For 12 crystals of two elements, the Young's modulus and Debye temperature were calculated with MACE-MPA-0 using MACE. The results are given below. The mean atomic mass is derived from the formula of each crystal and is not a calculated quantity.

| crystal | Young's modulus (GPa) | elastic Debye temperature (K) | mean atomic mass (u) |
|---|---|---|---|
| HgO (wurtzite) | 20.4 | 109.2 | 108.3 |
| GeSn7 (Cm) | 42.0 | 174.5 | 112.9 |
| CuAu (P4/mmm) | 92.4 | 207.8 | 130.3 |
| Hf8O13 (R-3) | 92.8 | 265.8 | 77.9 |
| GaPt7 (Fm-3m) | 167.9 | 239.6 | 179.4 |
| CoCu (NiAs type) | 186.8 | 417.7 | 61.2 |
| Rh2As (antifluorite) | 216.4 | 382.1 | 93.6 |
| Co3Pd2 (I4/mmm) | 218.2 | 411.4 | 77.9 |
| Ni3Pd (R-3m) | 226.5 | 433.6 | 70.6 |
| CoNi2 (CdI2 type) | 264.4 | 507.4 | 58.8 |
| W2Mo5 (C2/m) | 330.7 | 415.6 | 121.1 |
| AlN (NiAs type) | 542.9 | 1220.0 | 20.5 |

Of the crystals listed, AlN has the highest Debye temperature (1220.0 K) and HgO the lowest Debye temperature (109.2 K). The Young's modulus and the Debye temperature generally rise together across the table. The tendency does not hold for Co3Pd2 and CoCu. The Young's modulus of Co3Pd2 is higher, 218.2 GPa against 186.8 GPa, but its Debye temperature, 411.4 K, is lower than that of CoCu, 417.7 K. Likewise, W2Mo5 has a higher Young's modulus than Ni3Pd (330.7 GPa and 226.5 GPa, respectively), while the Debye temperature of W2Mo5 (415.6 K) is lower than that of Ni3Pd (433.6 K).